**Calculated outward shift of the neighbours and maximum gap near the Fermi level for point defects in crystals that contain selenium**

Calculations with rev-vdW-DF2 in CP2K 2026.2 give the outward shift of the neighbours and maximum gap near the Fermi level of the 14 point defects in crystals that contain selenium shown in the table.

```json
[
  {"crystal": "W3Se2S4", "crystal structure": "P3m1", "defect": "S vacancy (site 1 of 4), cell of 35 atoms", "mean outward shift of neighbours (Å)": -0.062, "max. gap near the Fermi level (eV)": 0.37},
  {"crystal": "Bi2SeO2", "crystal structure": "I4/mmm", "defect": "Bi vacancy, cell of 24 atoms", "mean outward shift of neighbours (Å)": 0.139, "max. gap near the Fermi level (eV)": 1.05},
  {"crystal": "Hf5SeS9", "crystal structure": "P3m1", "defect": "S vacancy (site 8 of 9), cell of 44 atoms", "mean outward shift of neighbours (Å)": 0.290, "max. gap near the Fermi level (eV)": 0.39},
  {"crystal": "In2SeS", "crystal structure": "R3m", "defect": "Se vacancy, cell of 27 atoms", "mean outward shift of neighbours (Å)": -0.315, "max. gap near the Fermi level (eV)": 0.77},
  {"crystal": "W2Mo2SeS7", "crystal structure": "Pm", "defect": "S-on-Mo antisite (next to 6 S), cell of 24 atoms", "mean outward shift of neighbours (Å)": 0.033, "max. gap near the Fermi level (eV)": 0.45},
  {"crystal": "WMoSe4", "crystal structure": "P-6m2", "defect": "W-on-Se antisite (next to 3 W), cell of 24 atoms", "mean outward shift of neighbours (Å)": -0.164, "max. gap near the Fermi level (eV)": 0.45},
  {"crystal": "WMoTe2Se2", "crystal structure": "P-6m2", "defect": "W-on-Mo antisite, cell of 24 atoms", "mean outward shift of neighbours (Å)": 0.001, "max. gap near the Fermi level (eV)": 0.65},
  {"crystal": "W3MoSe6S2", "crystal structure": "Cm", "defect": "Se-on-S antisite (site 2 of 2), cell of 24 atoms", "mean outward shift of neighbours (Å)": 0.032, "max. gap near the Fermi level (eV)": 0.89},
  {"crystal": "GeSb2Se4", "crystal structure": "R3m", "defect": "Se-on-Sb antisite (site 1 of 2), cell of 28 atoms", "mean outward shift of neighbours (Å)": 0.070, "max. gap near the Fermi level (eV)": 0.31},
  {"crystal": "SnPbTeSe", "crystal structure": "R3m", "defect": "Sn vacancy, cell of 27 atoms", "mean outward shift of neighbours (Å)": 0.013, "max. gap near the Fermi level (eV)": 0.48},
  {"crystal": "Ge2PbTe2Se", "crystal structure": "P3m1", "defect": "Te vacancy (6-fold site), cell of 23 atoms", "mean outward shift of neighbours (Å)": -0.193, "max. gap near the Fermi level (eV)": 0.40},
  {"crystal": "WMoSe3S", "crystal structure": "P3m1", "defect": "Mo vacancy, cell of 23 atoms", "mean outward shift of neighbours (Å)": -0.065, "max. gap near the Fermi level (eV)": 0.31},
  {"crystal": "Ge2Sb2Se5", "crystal structure": "–", "defect": "Se vacancy (next to 3 Ge and 3 Sb), sheet, cell of 35 atoms", "mean outward shift of neighbours (Å)": -0.067, "max. gap near the Fermi level (eV)": 0.23},
  {"crystal": "Se", "crystal structure": "P3_121", "defect": "Se vacancy, +3% biaxial strain in the (0001) plane, cell of 26 atoms", "mean outward shift of neighbours (Å)": -0.174, "max. gap near the Fermi level (eV)": 0.40}
]
```

Of all entries, the S vacancy in Hf5SeS9 has the largest outward shift of the neighbours (0.290 Å) and the Se vacancy in In2SeS the smallest (-0.315 Å). The maximum gap near the Fermi level and the outward shift of the neighbours show no clear relation in this table.